Effective hole mass and minimum direct gap computed for crystals that contain phosphorus

Calculations with PBEsol+D3(BJ) in GPAW 26.7.0 were carried out for 9 crystals that contain phosphorus, and the resulting effective hole mass and minimum direct gap are tabulated below. Structures relaxed beforehand with PBE were used. The mean atomic mass column follows directly from the formula, not from the calculations.

```
crystal,hole mass (mₑ),minimum direct gap (eV),mean atomic mass (u)
GaInP2 (P-4m2),0.13,0.717,61.62
Na5Sb5P6H2 (Cm),0.70,0.721,50.65
Ga2AsP (Cm),0.12,0.803,61.34
Al4B3P7 (Cm),0.35,0.809,25.51
AlInP2 (P-4m2),0.23,1.508,50.94
Al5GaAs4P2 (Cm),0.23,1.579,47.19
Al2AsP (Cm),0.28,1.625,39.96
Al4GaP5 (I-4),0.31,1.954,33.25
SrMg2P2 (P-3m1),0.33,2.078,39.64
```

Crystals with a higher mean atomic mass tend to have a smaller effective hole mass. Na5Sb5P6H2 does not follow this tendency. Compared with Al4GaP5, it has the higher mean atomic mass (50.65 u against 33.25 u), but the larger effective hole mass (0.70 mₑ against 0.31 mₑ).